Crystals of space group I-4m2: band gaps

This table covers 12 crystals of space group I-4m2. Its columns give the band gaps, computed with HSE03 using VASP. One point on the geometry. The structures come from an earlier relaxation with PBE. The mean atomic mass is the exception among the columns. It follows from the formula alone.

<table>
<tr><th>crystal</th><th>band gap (eV)</th><th>mean atomic mass (u)</th></tr>
<tr><td>Hg3TeS2</td><td>0.00</td><td>132</td></tr>
<tr><td>Ti3Pt3SiGe2</td><td>1.46</td><td>100</td></tr>
<tr><td>Be2HgTe2Se</td><td>1.23</td><td>92</td></tr>
<tr><td>In2TlP3</td><td>0.37</td><td>88</td></tr>
<tr><td>In3AsP2</td><td>0.71</td><td>80</td></tr>
<tr><td>InP</td><td>0.98</td><td>73</td></tr>
<tr><td>Ga2TlP3</td><td>0.96</td><td>73</td></tr>
<tr><td>MnSe</td><td>3.00</td><td>67</td></tr>
<tr><td>Al2TlP3</td><td>1.59</td><td>59</td></tr>
<tr><td>AlIn2N3</td><td>1.22</td><td>50</td></tr>
<tr><td>Hf2TiSiO8</td><td>5.11</td><td>47</td></tr>
<tr><td>Zr2TiSiO8</td><td>4.93</td><td>32</td></tr>
</table>

- In the table, Hf2TiSiO8 has the largest band gap. That value is 5.11 eV. At the other end sits Hg3TeS2, with 0.00 eV.
- Put the mean atomic mass next to the band gap. Where the mean atomic mass is higher, the band gap is mostly smaller.
- Ti3Pt3SiGe2 and Ga2TlP3 break the pattern. The mean atomic mass of Ti3Pt3SiGe2 is higher: 100 u against 73 u. But its band gap is larger: 1.46 eV against 0.96 eV.
- Take this series: Al2TlP3 1.59 eV, Ga2TlP3 0.96 eV, In2TlP3 0.37 eV. One element steps down its group. With each step the band gap decreases.
- Take the 3 crystals that contain silicon as one group. Their band gap averages 3.83 eV. Everything else averages 1.12 eV.